# Silicon interstitials and their calculated maximum shift of a host atom and defect formation energy

The maximum shift of a host atom and defect formation energy of 9 silicon interstitials were calculated with r2SCAN, using the unnamed plane-wave code, and are collected in the table.

\begin{tabular}{lrrrr}
\hline
crystal & crystal structure & defect & max. shift of a host atom (Å) & defect formation energy (eV) \\
\hline
CoNi3Si8 & Cmmm & Si interstitial, cell of 25 atoms & 0.267 & 5.175 \\
Si5GeSn2 & Cm & Si interstitial, cell of 33 atoms & 1.855 & 2.967 \\
Si4Ge5Sn & I-4m2 & Si interstitial, cell of 31 atoms & 0.152 & 4.302 \\
Sr3CaSi8 & R32 & Si interstitial, cell of 25 atoms & 1.281 & 2.504 \\
Si & diamond & Si interstitial, cell of 55 atoms & 0.080 & 4.108 \\
Si3Ge4Sn & P-4m2 & Si interstitial, cell of 33 atoms & 0.173 & 4.088 \\
GeSiC2 & P3m1 & Si interstitial, cell of 37 atoms & 0.191 & 10.739 \\
Ni2Si & antifluorite & Si interstitial, cell of 25 atoms & 0.042 & 1.120 \\
ZrSiC2 & R3m & Si interstitial, cell of 65 atoms & 0.216 & 1.575 \\
\hline
\end{tabular}

The table reveals no consistent connection between defect formation energy and maximum shift of a host atom. The 4 crystals that contain germanium have a mean defect formation energy of 5.524 eV, the others one of 2.896 eV. Among the entries, the highest defect formation energy belongs to the Si interstitial in GeSiC2, at 10.739 eV, and the lowest to the Si interstitial in Ni2Si, at 1.120 eV. The energies given are for neutral defects, where atoms are exchanged with the pure elements.